For 7 crystals that contain sulfur, the minimum direct gaps were calculated with LDA, using ABINIT. The values are given in the table below. The crystal structures had been relaxed with PBEsol before these calculations. The mean atomic mass is included for reference. It is obtained from the formula, not from the calculations.

```
crystal   structure  mean atomic mass (u)  minimum direct gap (eV)
BaSO4         F-43m                  38.9                      4.3
Zn3Se2S        P3m1                  64.4                      1.2
Mg2SeS         P3m1                  39.9                      2.6
Li6HS2Br         C2                  18.7                      3.6
Li6HS2I          C2                  23.4                      3.6
Na3NbS4       P-43m                  36.3                      3.0
LiTaS3          R3c                  56.8                      0.5
```

BaSO4 is found to have the largest minimum direct gap in the table (4.3 eV), while LiTaS3 has the smallest (0.5 eV). As a rule, the crystals with the larger minimum direct gap are those with the lower mean atomic mass. BaSO4 and Li6HS2Br run against this tendency. Although BaSO4 has the larger minimum direct gap (4.3 eV, compared with 3.6 eV for Li6HS2Br), its mean atomic mass of 38.9 u is higher than the 18.7 u of Li6HS2Br.